# Computed transverse speed of sound and shear modulus for crystals that contain magnesium

All values in the table were calculated with PET-OMAD-S+D3(BJ) using UPET 0.3.1. They cover the transverse speed of sound and shear modulus of 11 crystals that contain magnesium.

```
crystal              transverse speed of sound (km/s)  shear modulus (GPa)
Mg4AsBr3Cl2 (P-62m)                             1.772                   10
Mg2Cd3Hg3S8 (P222)                              1.684                   15
MgZnSe2 (P6_3mc)                                2.030                   18
Mg2AlAgS4 (I-42m)                               2.479                   19
MgZn2SeS2 (I-4m2)                               2.492                   25
MgZn5S6 (Pmm2)                                  2.721                   29
MgZn5Al4N8 (C2)                                 2.755                   33
Mg5TeSe4 (I4/m)                                 3.076                   43
MgSnN2 (R3m)                                    3.301                   56
MgGeN2 (I-42d)                                  4.116                   76
Mg4Si3SnN8 (P3m1)                               4.525                   77
```

Crystals with a higher shear modulus tend to have a higher transverse speed of sound as well. Compare Mg2Cd3Hg3S8 and Mg4AsBr3Cl2: shear modulus 15 GPa and 10 GPa, transverse speed of sound 1.684 km/s and 1.772 km/s. Despite the higher shear modulus, Mg2Cd3Hg3S8 has the lower transverse speed of sound. Of all entries, the shear modulus is highest for Mg4Si3SnN8, at 77 GPa, and lowest for Mg4AsBr3Cl2, at 10 GPa.